Mean nearest-neighbour distance and band gap of sheets that contain selenium

The mean nearest-neighbour distance and band gap below were calculated for 10 sheets that contain selenium with PBE+D3(BJ), using GPAW.

<table>
<tr><th>crystal</th><th>form</th><th>mean nearest-neighbour distance (Å)</th><th>band gap (eV)</th></tr>
<tr><td>GaInTeSe</td><td>turned 180°, Se over a hollow</td><td>2.643</td><td>1.0</td></tr>
<tr><td>BiSbSe3</td><td>parallel, Se over Se</td><td>2.857</td><td>0.5</td></tr>
<tr><td>TaSe2</td><td>4 layers</td><td>2.595</td><td>0.0</td></tr>
<tr><td>TiSe2</td><td>5 layers</td><td>2.543</td><td>0.0</td></tr>
<tr><td>NbSe2</td><td>4 layers</td><td>2.592</td><td>0.0</td></tr>
<tr><td>SnSeS</td><td>parallel, S over S</td><td>2.639</td><td>0.8</td></tr>
<tr><td>TaSbSe4</td><td>single layer</td><td>2.628</td><td>0.0</td></tr>
<tr><td>VBiSe2S2</td><td>2 layers</td><td>2.458</td><td>0.0</td></tr>
<tr><td>Ga3SeS2</td><td>2 layers</td><td>2.381</td><td>1.8</td></tr>
<tr><td>Ga8Se5S3</td><td>2 layers</td><td>2.411</td><td>1.7</td></tr>
</table>

The mean nearest-neighbour distance ranges from 2.381 Å for Ga3SeS2 to 2.857 Å for BiSbSe3. Across these crystals, band gap and mean nearest-neighbour distance do not follow each other in any clear way.